**Results for crystals that contain carbon: densities of states near the Fermi level**

For 7 crystals that contain carbon, the table shows densities of states near the Fermi level. These are results of r2SCAN calculations run in GPAW. Mean atomic mass is not a calculated result. It follows from the formula.

```
crystal     structure  DOS within 0.2 eV of the Fermi level (states/eV per atom)  mean atomic mass (u)
Ba2Cu2CS        P-6m2                                                      0.228                  74.3
Hf2TaWC4         C2/m                                                      0.304                  96.2
Ta3NbC5            Cm                                                      0.350                  77.3
TaC         NiAs type                                                      0.354                  96.5
VWCN              R3m                                                      0.421                  65.2
TiNb3Mo2C3       P3m1                                                      0.505                  61.6
V2AlC        P6_3/mmc                                                      0.548                  35.2
```

Of the crystals listed, V2AlC has the highest density of states near the Fermi level (0.548 states/eV per atom). The lowest belongs to Ba2Cu2CS (0.228 states/eV per atom). Crystals with a higher mean atomic mass mostly have a lower density of states near the Fermi level. TaC and Ba2Cu2CS are an exception. The mean atomic mass of TaC, 96.5 u, exceeds that of Ba2Cu2CS, 74.3 u, yet the density of states near the Fermi level of TaC is higher: 0.354 states/eV per atom against 0.228 states/eV per atom.